**Computed change in volume per atom, distance to the site's neighbours, substitution energy and maximum gap near the Fermi level for magnesium-doped crystals that contain nitrogen**

This table brings together 9 magnesium-doped crystals that contain nitrogen and reports their change in volume per atom, distance to the site's neighbours, substitution energy and maximum gap near the Fermi level, which we compute with PBE in VASP 6.6.1.

```
crystal     crystal structure                      defect  change in volume (%)  mean distance to neighbours (Å)  substitution energy (eV)  max. gap near the Fermi level (eV)
ScAl3N4                    Cm  Mg-doped, cell of 32 atoms                  -0.6                             2.05                       3.2                               3.299
ScGaN2                   R-3m  Mg-doped, cell of 28 atoms                   0.6                             2.23                      -0.6                               1.551
ScAlN2                     Cm  Mg-doped, cell of 24 atoms                  -0.6                             2.10                       3.4                               2.993
Al3Ga2InN6                 Cm  Mg-doped, cell of 24 atoms                   1.0                             2.04                       1.1                               1.905
Al5InN6                    Cm  Mg-doped, cell of 36 atoms                   1.2                             2.08                       2.8                               2.466
Al2GaInN4               P-42m  Mg-doped, cell of 32 atoms                  -1.2                             2.06                      -0.3                               1.998
Cu3Ag3N2                P-4m2  Mg-doped, cell of 32 atoms                   0.1                             2.05                      -1.1                               0.413
Al5GaN6                    R3  Mg-doped, cell of 48 atoms                   1.0                             2.05                       3.3                               3.484
AlBN2                    P3m1  Mg-doped, cell of 36 atoms                   1.1                             1.94                       3.5                               4.127
```

At the top of the range in substitution energy stands Mg-doped AlBN2 with 3.5 eV. At the bottom stands Mg-doped Cu3Ag3N2 with -1.1 eV. A higher substitution energy usually goes with a larger maximum gap near the Fermi level, although the trend is not strict. Mg-doped ScAlN2 and Mg-doped ScAl3N4 run against this trend: Mg-doped ScAlN2 has the higher substitution energy (3.4 eV against 3.2 eV), yet its maximum gap near the Fermi level is smaller, 2.993 eV against 3.299 eV. The defects are neutral, and their energies refer to atoms exchanged with the pure elements.